### Computed maximum atomic spin moments for crystals that contain oxygen

Table 1 lists the maximum atomic spin moments of 15 crystals that contain oxygen, calculated at the BLYP level with SIESTA 5.4.2. Prior to these calculations, all structures were relaxed with PBE. The column of mean atomic masses follows from the composition alone and required no calculation.

```
crystal,structure,max. spin moment of an atom (μB),mean atomic mass (u)
Fe3P2O10,C2/m,3.8,25.96
NaFeO2,C2/m,3.8,27.71
TiNbV2O8,C2/m,1.3,30.89
CaMnO2,C2/m,4.5,31.75
MgCu5O6,P3m1,0.0,36.50
SrVZnO4,I4mm,0.7,38.28
Zn4CuO5,R3m,0.0,40.51
TaNb2VO8,P2/m,1.7,45.47
CaLaRu2O6,Fm-3m,0.8,47.71
TaVO4,I4_1md,1.8,49.31
TaVO4,Cmmm,1.7,49.31
MnCdO2,C2/m,4.4,49.84
Ba2ZrMnO6,P4/mmm,2.7,51.68
HfTaNbVO8,Cmm2,2.2,52.61
Ba2HfMnO6,P4/mmm,2.7,60.41
```

Although their mean atomic masses are almost equal, 49.31 u for TaVO4 (I4_1md) and 49.84 u for MnCdO2, the maximum atomic spin moments differ markedly: 1.8 μB against 4.4 μB. No clear relation between mean atomic mass and maximum atomic spin moment is apparent in this table. The 4 crystals that contain manganese have a mean maximum atomic spin moment of 3.6 μB, compared with 1.6 μB for the rest.